Volume per atom and Young's modulus in a set of crystals that contain oxygen

Listed here are 9 crystals that contain oxygen together with their volume per atom and Young's modulus. The values come from PBE calculations run in the unnamed code.

| crystal | structure | volume per atom (Å³) | Young's modulus (GPa) |
|---|---|---|---|
| SrCaO2 | R-3m | 15.77 | 151.52 |
| MgZn3O4 | R-3m | 10.02 | 177.99 |
| TiRuO4 | P-42_1m | 10.66 | 253.31 |
| ZnO | P6_3mc | 12.32 | 111.91 |
| Rb3KNiHgO4 | Amm2 | 23.95 | 31.20 |
| BaSrPb2O6 | Cmmm | 15.92 | 130.32 |
| TiZnO3 | C2/m | 11.68 | 183.37 |
| Na3BiO4 | I-42m | 17.64 | 38.17 |
| Sr3LiNbO6 | R-3c | 14.39 | 120.17 |

Of all entries, MgZn3O4 shows the smallest volume per atom, 10.02 Å³, while Rb3KNiHgO4 shows the largest, 23.95 Å³. On the whole, the volume per atom and the Young's modulus move in opposite directions: a larger volume per atom mostly goes with a lower Young's modulus. Compare SrCaO2 with ZnO: the volume per atom is 15.77 Å³ for SrCaO2 and 12.32 Å³ for ZnO, so SrCaO2 has the larger volume per atom. Its Young's modulus, however, is higher, 151.52 GPa against 111.91 GPa. Taking only the 3 crystals that contain zinc, the volume per atom averages 11.34 Å³. The remaining crystals average 16.39 Å³.

Calculations of this kind do not show whether all of these crystals can be made, and some of them exist only on paper.